# Transverse speed of sound and elastic constant C13 for a set of crystals that contain zinc

For 7 crystals that contain zinc, the transverse speed of sound and elastic constant C13 given below were obtained from MACE-MPA-0 calculations carried out in MACE 0.3.16.

| crystal | structure | transverse speed of sound (km/s) | C13 (GPa) |
|---|---|---|---|
| Zn3HgTe2S2 | P3m1 | 1.39 | 28 |
| MgZnCd2Se2S2 | P3m1 | 1.99 | 31 |
| ZnSiBi2O6 | R3 | 1.74 | 35 |
| Y3Zn2Pd | P4/mmm | 2.27 | 46 |
| HfZn3 | I4/mmm | 2.29 | 82 |
| MgZn4CuO6 | P3m1 | 2.63 | 95 |
| Sc3Zn2GaO8 | R-3m | 3.90 | 103 |

Sc3Zn2GaO8 and Zn3HgTe2S2 mark the two ends of the elastic constant C13 range, at 103 GPa and 28 GPa respectively. Elastic constant C13 and transverse speed of sound are positively correlated in this set: crystals whose elastic constant C13 is higher mostly have a higher transverse speed of sound. This does not apply to every pair. ZnSiBi2O6 has a higher elastic constant C13 than MgZnCd2Se2S2 (35 GPa and 31 GPa) and nevertheless a lower transverse speed of sound (1.74 km/s and 1.99 km/s). The mean elastic constant C13 is 78 GPa for the 3 crystals that contain oxygen and 47 GPa for all other crystals in the table.